**Indium-doped crystals: change in volume per atom, distance to the site's neighbours and density of states near the Fermi level**

Here are 13 indium-doped crystals with their change in volume per atom, distance to the site's neighbours and density of states near the Fermi level, all calculated with PBE in Quantum ESPRESSO 7.5.

\begin{tabular}{lrrrrr}
\hline
crystal & crystal structure & defect & change in volume (\%) & mean distance to neighbours (Å) & DOS within 0.4 eV of the Fermi level (states/eV per atom) \\
\hline
LiPt2Sn & P6\_3/mmc & In-doped, cell of 32 atoms & 1.4 & 3.129 & 0.44 \\
MgAl & R-3m & In-doped, cell of 32 atoms & 1.6 & 3.112 & 0.43 \\
CaLi4CdGe2 & R-3m & In-doped, cell of 32 atoms & -1.5 & 3.015 & 0.25 \\
NaLiHg & P-6m2 & In-doped, cell of 36 atoms & 0.8 & 2.996 & 0.45 \\
Sb & R-3m & In-doped, cell of 32 atoms & -0.8 & 2.975 & 0.25 \\
HgPd & P4/mmm & In-doped, cell of 32 atoms & 0.0 & 2.931 & 0.33 \\
AlPt3 & Cu3Au type & In-doped, cell of 32 atoms & 1.3 & 2.836 & 0.62 \\
SiGeSn2 & R3m & In-doped, cell of 28 atoms & -0.7 & 2.727 & 0.22 \\
CoNiSi4 & R-3m & In-doped, cell of 24 atoms & 3.5 & 2.639 & 0.25 \\
TaN & P6\_3/mmc & In-doped, cell of 32 atoms & 1.5 & 2.396 & 0.24 \\
Sc3TiN4 & Pm-3m & In-doped, cell of 32 atoms & 2.1 & 2.341 & 0.18 \\
TiN & rock salt & In-doped, cell of 32 atoms & 2.5 & 2.212 & 0.39 \\
RhO2 & P4\_2/mnm & In-doped, cell of 24 atoms & 3.3 & 2.103 & 0.59 \\
\hline
\end{tabular}

In this table, the density of states near the Fermi level does not follow the distance to the site's neighbours in any clear way. Compare In-doped CaLi4CdGe2 and In-doped NaLiHg. Their distance to the site's neighbours is nearly equal, 3.015 Å against 2.996 Å, yet the density of states near the Fermi level is 0.25 states/eV per atom for the one and 0.45 states/eV per atom for the other. The density of states near the Fermi level ranges from 0.18 states/eV per atom for In-doped Sc3TiN4 up to 0.62 states/eV per atom for In-doped AlPt3.